This section collects effective electron mass, band gap and mean nearest-neighbour distance for 9 crystals of space group P2_1/c that contain oxygen. All values are my own PBEsol results from the unnamed code. As is usual with PBEsol, the calculated band gaps are likely smaller than the measured ones.

```json
[
  {"crystal": "Sb2O5", "electron mass (mₑ)": 0.2, "band gap (eV)": 0.4, "mean nearest-neighbour distance (Å)": 1.952},
  {"crystal": "ScAl2InO6", "electron mass (mₑ)": 0.4, "band gap (eV)": 2.6, "mean nearest-neighbour distance (Å)": 1.844},
  {"crystal": "GeO2", "electron mass (mₑ)": 0.4, "band gap (eV)": 3.1, "mean nearest-neighbour distance (Å)": 1.746},
  {"crystal": "MgSiO3", "electron mass (mₑ)": 0.4, "band gap (eV)": 4.7, "mean nearest-neighbour distance (Å)": 1.699},
  {"crystal": "K6Si2O7", "electron mass (mₑ)": 0.5, "band gap (eV)": 3.7, "mean nearest-neighbour distance (Å)": 2.055},
  {"crystal": "Li2SeO4", "electron mass (mₑ)": 0.8, "band gap (eV)": 4.2, "mean nearest-neighbour distance (Å)": 1.731},
  {"crystal": "V2O5", "electron mass (mₑ)": 1.0, "band gap (eV)": 1.5, "mean nearest-neighbour distance (Å)": 1.680},
  {"crystal": "SrTiGeO5", "electron mass (mₑ)": 1.0, "band gap (eV)": 2.9, "mean nearest-neighbour distance (Å)": 1.860},
  {"crystal": "MgSc2GeO6", "electron mass (mₑ)": 1.6, "band gap (eV)": 4.4, "mean nearest-neighbour distance (Å)": 1.939}
]
```

The mean nearest-neighbour distance ranges from 1.680 Å for V2O5 to 2.055 Å for K6Si2O7. There is no evident tendency linking mean nearest-neighbour distance and band gap among these entries. With mean nearest-neighbour distance values of 1.952 Å and 1.939 Å, Sb2O5 and MgSc2GeO6 are almost equal in this respect, yet their band gap differs clearly: 0.4 eV against 4.4 eV.